Listed below are the density, mean nearest-neighbour distance and maximum zone-centre phonon frequency without LO shift of 11 crystals of space group Fmm2, as calculated with SevenNet-l3i5 in SevenNet.

```
crystal	density (g/cm³)	mean nearest-neighbour distance (Å)	max. phonon at Γ, no LO shift (cm⁻¹)
Si3CO8	1.976	1.51	1304.8
FePd3B2	9.660	2.27	398.7
CdCu2SiSe2S2	4.776	2.30	442.2
ZnAg2GeSe2S2	5.005	2.40	310.5
ZnAu2GeSe2S2	6.551	2.41	282.0
Al3CoCu2	5.500	2.43	409.4
Al4P2TeSe	3.570	2.45	419.8
Li2Hg2Sn2Sb3As	6.174	2.79	222.0
Li2In2Sn2Sb3As	4.961	2.79	241.0
K2Sr8Si3S5	3.171	2.84	396.2
Au12Pb3Sb	14.716	2.86	143.3
```

Of all crystals here, Au12Pb3Sb comes out with the lowest maximum zone-centre phonon frequency without LO shift, 143.3 cm⁻¹. At the other end is Si3CO8, with 1304.8 cm⁻¹. On the whole, a larger mean nearest-neighbour distance tends to come with a lower maximum zone-centre phonon frequency without LO shift. This does not hold for Al4P2TeSe and ZnAg2GeSe2S2. The mean nearest-neighbour distance of Al4P2TeSe is larger (2.45 Å against 2.40 Å), but its maximum zone-centre phonon frequency without LO shift of 419.8 cm⁻¹ is higher than the 310.5 cm⁻¹ of ZnAg2GeSe2S2.